## A look at films with (100) faces that contain tellurium through their surface energy, electron affinity and band gap

For 8 films with (100) faces that contain tellurium, we calculated the surface energy, electron affinity and band gap with PBEsol, using VASP 6.6.1. The results are collected in the table that follows.

```
crystal          crystal structure    film  surface energy (J/m²)  electron affinity (eV)  band gap (eV)
Y2TeO2(100)                 I4/mmm   3.9 Å                    0.9                    3.19          1.293
BaLiTeF(100)                P4/nmm   6.7 Å                    0.6                    2.24          1.649
NaLiGa2Te4(100)                I-4  10.1 Å                    0.3                    3.71          1.541
Cd5TeSe2S2(100)               Imm2   8.6 Å                    0.3                    4.23          1.498
Zn2TeSe(100)                Pmn2_1   8.3 Å                    0.3                    3.48          2.092
Mg2HgTe2Se(100)               Imm2   4.5 Å                    0.3                    3.73          1.852
Cd4HgTe4Se(100)               Imm2   4.5 Å                    0.2                    3.58          1.798
NaInTeSe(100)                 C2/m   4.0 Å                    0.2                    3.66          2.119
```

As a rule of thumb, the band gap runs against the surface energy here. A crystal whose surface energy is higher mostly has a band gap that is smaller. The tendency does not hold everywhere. Compared with Cd5TeSe2S2(100), BaLiTeF(100) has a higher surface energy (0.6 J/m² against 0.3 J/m²) but a larger band gap (1.649 eV against 1.498 eV).

Likewise, when Zn2TeSe(100) is compared with Cd4HgTe4Se(100), the surface energy is higher for Zn2TeSe(100) (0.3 J/m², against 0.2 J/m² for Cd4HgTe4Se(100)), but the band gap of Zn2TeSe(100) is larger than that of Cd4HgTe4Se(100), with 2.092 eV against 1.798 eV. No crystal here exceeds NaInTeSe(100) in band gap, which reaches 2.119 eV, and none falls below Y2TeO2(100), at 1.293 eV. If we separate the 5 crystals that contain selenium from the rest, the mean band gap comes to 1.872 eV for that group and 1.494 eV for the others.